### Values of formation energy, density, maximum zone-centre phonon frequency without LO shift and minimum optical phonon frequency for crystals of three elements

Values of formation energy, density, maximum zone-centre phonon frequency without LO shift and minimum optical phonon frequency are given for 13 crystals of three elements. They were obtained from PET-OMat-S calculations run in UPET 0.3.1.

| crystal | formation energy (eV/atom) | density (g/cm³) | max. phonon at Γ, no LO shift (cm⁻¹) | min. optical phonon at Γ (cm⁻¹) |
|---|---|---|---|---|
| MnRu3Ge4 (R3) | −0.22 | 9.309 | 287 | 106.11 |
| Si2GeP4 (P2_1/m) | 0.13 | 2.657 | 508 | −115.73 |
| CaPt2P2 (I4/mmm) | −0.76 | 9.428 | 326 | −61.24 |
| AlIn4N5 (C2/m) | 0.04 | 7.586 | 564 | 85.75 |
| Ti4MoN3 (P6_3/mmc) | −1.34 | 5.979 | 565 | −59.22 |
| Mn5FeGe2 (Amm2) | −0.09 | 8.127 | 288 | 71.57 |
| Ti2SiGe (P2/m) | −0.50 | 5.282 | 354 | 96.79 |
| Nb3AlN4 (P-6m2) | −1.03 | 7.059 | 700 | 56.18 |
| CuBS2 (R3m) | −0.12 | 3.895 | 813 | 115.27 |
| CaHfPt10 (P6/mmm) | −0.45 | 16.607 | 257 | −51.63 |
| ScBN2 (P-6m2) | −0.15 | 3.271 | 846 | −697.64 |
| Fe2CoNi (R3m) | 0.05 | 8.435 | 295 | 57.08 |
| Ca2ZnAs2 (I4/mmm) | −0.83 | 3.440 | 319 | 38.93 |

Crystals with a higher maximum zone-centre phonon frequency without LO shift tend to have a lower density. An exception is AlIn4N5: its maximum zone-centre phonon frequency without LO shift is higher than that of Ca2ZnAs2 (564 cm⁻¹ against 319 cm⁻¹), yet its density is higher (7.586 g/cm³ against 3.440 g/cm³).

Negative entries in the phonon frequency table are to be read as imaginary frequencies, and a structure that shows one is not stable in the given form.